### Transverse speed of sound, Poisson's ratio, shear modulus and effective electron mass for a set of crystals of space group F-43m

For 7 crystals of space group F-43m, the transverse speed of sound, Poisson's ratio, shear modulus and effective electron mass were calculated with PBEsol, using VASP, and the results are collected in the following table.

| crystal | transverse speed of sound (km/s) | Poisson's ratio | shear modulus (GPa) | electron mass (mₑ) |
|---|---|---|---|---|
| Ni4SiGeO8 | 3.8 | 0.329 | 82.26 | 0.736 |
| LiTiAlPd | 3.7 | 0.246 | 77.05 | 2.179 |
| MgZnFeH6 | 3.5 | 0.278 | 49.73 | 0.854 |
| Li6PIO5 | 3.4 | 0.249 | 36.64 | 0.504 |
| Hf5GeN8 | 3.3 | 0.294 | 108.49 | 0.596 |
| Li4ZnCdCl8 | 2.1 | 0.335 | 12.65 | 0.395 |
| CsRbPtI6 | 1.0 | 0.285 | 5.97 | 0.305 |

The largest effective electron mass in the table is found for LiTiAlPd, at 2.179 mₑ, and the smallest effective electron mass for CsRbPtI6, at 0.305 mₑ. Crystals with a larger effective electron mass are generally found to have a higher transverse speed of sound as well, although the trend is not followed in every case. Exceptions do occur. For LiTiAlPd, an effective electron mass of 2.179 mₑ is found together with a transverse speed of sound of 3.7 km/s, and for Ni4SiGeO8, an effective electron mass of 0.736 mₑ together with a transverse speed of sound of 3.8 km/s. Thus LiTiAlPd has the larger effective electron mass, but its transverse speed of sound is lower.